**Results for crystals that contain selenium: density, bulk modulus and transverse speed of sound**

The table below lists the density, bulk modulus and transverse speed of sound of 8 crystals that contain selenium. All values were calculated with SevenNet-0+D3(BJ) in SevenNet.

```
crystal            density (g/cm³)  bulk modulus (GPa)  transverse speed of sound (km/s)
In2Sb2Te5Se (R3m)              6.6                40.3                             1.041
Sb4Te5Se (Cm)                  6.5                44.4                             1.365
ZnIn2Se4 (Aem2)                5.4                34.9                             1.666
AlHgAsSe (R3m)                 6.2                57.6                             1.715
Mg2HgSeS2 (Imm2)               4.4                51.8                             1.835
Mg3ZnCd2Se6 (P1)               4.4                50.4                             1.846
ZnBe2Cd3Se6 (P1)               5.3                59.2                             1.917
Zn5HgSe2S4 (Cm)                5.2                67.0                             2.069
```

The density and the transverse speed of sound move mostly in opposite directions: a higher density usually goes with a lower transverse speed of sound. Compare ZnBe2Cd3Se6 with Mg2HgSeS2: although ZnBe2Cd3Se6 has the higher density, 5.3 g/cm³ as opposed to 4.4 g/cm³, its transverse speed of sound (1.917 km/s) is higher than that of Mg2HgSeS2 (1.835 km/s). Averaged over the 4 crystals that contain zinc, the density is 5.1 g/cm³, and over the remaining ones it is 5.9 g/cm³.